I have now computed elastic constant C12, longitudinal speed of sound and elastic constant C44 for 8 crystals that contain silver with PET-OMAD-S, running UPET 0.3.1, and the results are collected in the following table.

| crystal | structure | C12 (GPa) | longitudinal speed of sound (km/s) | C44 (GPa) |
|---|---|---|---|---|
| InAg2Au | P-3m1 | 82.67 | 3.453 | 43.77 |
| Ag2HgI4 | P-42m | 9.78 | 1.803 | 8.64 |
| AgAu | P4/mmm | 89.75 | 3.505 | 44.50 |
| TiAgIr2 | P4/mmm | 165.45 | 5.126 | 142.91 |
| AlAg | P-3m1 | 79.76 | 4.263 | 10.25 |
| YAgSn | P-62m | 47.61 | 4.097 | 54.52 |
| AgI | zinc blende | 30.66 | 2.582 | 7.44 |
| ZnAg3 | Cu3Au type | 94.74 | 3.970 | 50.42 |

- I find the highest longitudinal speed of sound for TiAgIr2, at 5.126 km/s, and the lowest longitudinal speed of sound for Ag2HgI4, at 1.803 km/s.
- I see a general tendency for a higher longitudinal speed of sound to go with a higher elastic constant C44.
- I note an exception in AlAg compared with AgAu: its longitudinal speed of sound is higher (4.263 km/s versus 3.505 km/s), while its elastic constant C44 is lower (10.25 GPa versus 44.50 GPa).